## Table of maximum shift of a host atom, outward shift of the neighbours and gap between filled and empty levels for point defects in crystals that contain zirconium

The following table gives the maximum shift of a host atom, outward shift of the neighbours and gap between filled and empty levels of 13 point defects in crystals that contain zirconium. The values are results of r2SCAN calculations carried out in the unnamed code.

\begin{tabular}{lrrrrr}
\hline
crystal & crystal structure & defect & max. shift of a host atom (Å) & mean outward shift of neighbours (Å) & gap between filled and empty levels (eV) \\
\hline
ZrHf3O8 & I-42m & Zr-on-Hf antisite (site 2 of 2), cell of 48 atoms & 0.013 & 0.01 & 5.0 \\
ZrHfO4 & P-4m2 & Hf-on-Zr antisite, cell of 48 atoms & 0.012 & -0.01 & 4.9 \\
Zr4HfO10 & I4/m & Hf-on-Zr antisite, cell of 45 atoms & 0.010 & -0.01 & 3.9 \\
Zr2HfTiO8 & C222 & Hf-on-Zr antisite, cell of 36 atoms & 0.024 & -0.01 & 3.5 \\
Ba2ZrTiO6 & Pmm2 & Zr-on-Ti antisite, cell of 40 atoms & 0.146 & 0.10 & 2.9 \\
SrZrTeO6 & P312 & O vacancy, cell of 26 atoms & 0.365 & 0.08 & 2.6 \\
ZrHfTi2O8 & Pmm2 & Hf-on-Ti antisite (site 2 of 2), cell of 24 atoms & 0.172 & 0.09 & 2.6 \\
ZrTi3O8 & Cmmm & Zr-on-Ti antisite (site 1 of 2), cell of 24 atoms & 0.127 & 0.10 & 2.6 \\
ZrHfTeS3 & – & Zr vacancy, sheet, cell of 35 atoms & 0.457 & 0.15 & 0.6 \\
Zr3Ni3Sb4 & I-43d & Ni vacancy, cell of 39 atoms & 0.076 & -0.05 & 0.3 \\
ZrO2 & Pca2\_1 & Zr vacancy, cell of 23 atoms & 0.835 & 0.22 & 0.2 \\
ZrVF6 & Fm-3m & Zr-on-V antisite, cell of 32 atoms & 0.074 & 0.02 & 0.0 \\
ZrPdSn & half-Heusler & Sn vacancy, cell of 23 atoms & 0.030 & 0.03 & 0.0 \\
\hline
\end{tabular}

Sorting the table by outward shift of the neighbours shows the maximum shift of a host atom increasing for the most part. The Zr-on-Hf antisite in ZrHf3O8 and the Ni vacancy in Zr3Ni3Sb4 do not fit the pattern. With 0.01 Å, the Zr-on-Hf antisite in ZrHf3O8 has a larger outward shift of the neighbours than the Ni vacancy in Zr3Ni3Sb4 with -0.05 Å, yet the maximum shift of a host atom of the Zr-on-Hf antisite in ZrHf3O8 (0.013 Å) is smaller than that of the Ni vacancy in Zr3Ni3Sb4 (0.076 Å). The largest maximum shift of a host atom belongs to the Zr vacancy in ZrO2 (0.835 Å) and the smallest to the Hf-on-Zr antisite in Zr4HfO10 (0.010 Å).